This table gives calculated values of density of states near the Fermi level and formation energy for 6 crystals of space group Cm that contain nitrogen. The calculations were done with PBE in CP2K. Bear in mind that the mean atomic mass needs no calculation of this kind, since it comes straight from the formula.

| crystal | DOS within 0.2 eV of the Fermi level (states/eV per atom) | mean atomic mass (u) | formation energy (eV/atom) |
|---|---|---|---|
| NbW3CN3 | 0.512 | 87.31 | -0.17 |
| TaW3CN3 | 0.520 | 98.31 | -0.17 |
| W4MoN5 | 0.539 | 90.13 | -0.20 |
| VW3CN3 | 0.421 | 82.06 | -0.33 |
| Ta2RuCN2 | 0.301 | 83.83 | -0.48 |
| HfWN | 0.325 | 125.45 | -0.82 |

In most cases, a crystal whose formation energy is higher also has a higher density of states near the Fermi level. Not every pair follows this. The density of states near the Fermi level of NbW3CN3 (0.512 states/eV per atom) is lower than that of W4MoN5 (0.539 states/eV per atom), even though NbW3CN3 has a higher formation energy, -0.17 eV/atom against -0.20 eV/atom. Of the crystals in the table, W4MoN5 has the highest density of states near the Fermi level, at 0.539 states/eV per atom, and Ta2RuCN2 has the lowest, at 0.301 states/eV per atom.